### Crystals of three elements: band gap, effective electron mass and volume per atom

This table holds band gap, effective electron mass and volume per atom for 9 crystals of three elements, all calculated in VASP 6.6.1 at the LAK level.

```
crystal          structure  band gap (eV)  electron mass (mₑ)  volume per atom (Å³)
Hf3SiO8               Immm            3.4                0.88                 11.37
SrHfO3                Imma            4.8                0.59                 13.84
CsBaH3    cubic perovskite            2.6                0.51                 27.99
Sn2Bi2O7             Fd-3m            3.3                0.41                 13.93
Mg2TeS                  Cm            2.6                0.31                 28.12
Mg4SeO3              Pm-3m            4.2                0.30                 12.61
MgZn3Se4              Pmm2            2.4                0.17                 24.48
Al3Sb2As              P3m1            0.9                0.14                 28.30
Ga4As3P                 Cm            1.3                0.09                 23.17
```

SrHfO3 has the largest band gap, 4.8 eV. Al3Sb2As has the smallest, 0.9 eV. The table shows volume per atom falling as band gap rises. Crystals with a larger band gap mostly have a smaller volume per atom.

Mg2TeS and Ga4As3P break the pattern. Band gap: 2.6 eV for Mg2TeS, 1.3 eV for Ga4As3P. Volume per atom: 28.12 Å³ for Mg2TeS, 23.17 Å³ for Ga4As3P, so the volume per atom of Mg2TeS is larger. The 4 crystals that contain oxygen have a mean band gap of 3.9 eV. The others average 2.0 eV.